Here are 7 crystals with the rock-salt structure with their lattice parameter a and formation energy. These values come from MACE-MPA-0 calculations run in MACE.

```json
[
  {"crystal": "BiSb", "a (Å)": 6.384, "formation energy (eV/atom)": 0.02},
  {"crystal": "CaSi", "a (Å)": 6.107, "formation energy (eV/atom)": 0.19},
  {"crystal": "TiAs", "a (Å)": 5.136, "formation energy (eV/atom)": -0.86},
  {"crystal": "RuSi", "a (Å)": 4.891, "formation energy (eV/atom)": 0.00},
  {"crystal": "VC", "a (Å)": 4.158, "formation energy (eV/atom)": -0.45},
  {"crystal": "CoH", "a (Å)": 3.687, "formation energy (eV/atom)": -0.04},
  {"crystal": "BN", "a (Å)": 3.489, "formation energy (eV/atom)": 0.48}
]
```

Of all the entries, TiAs has the lowest formation energy (-0.86 eV/atom), while BN has the highest (0.48 eV/atom). Sorting by formation energy doesn't put the lattice parameter a values in any recognisable order for this table.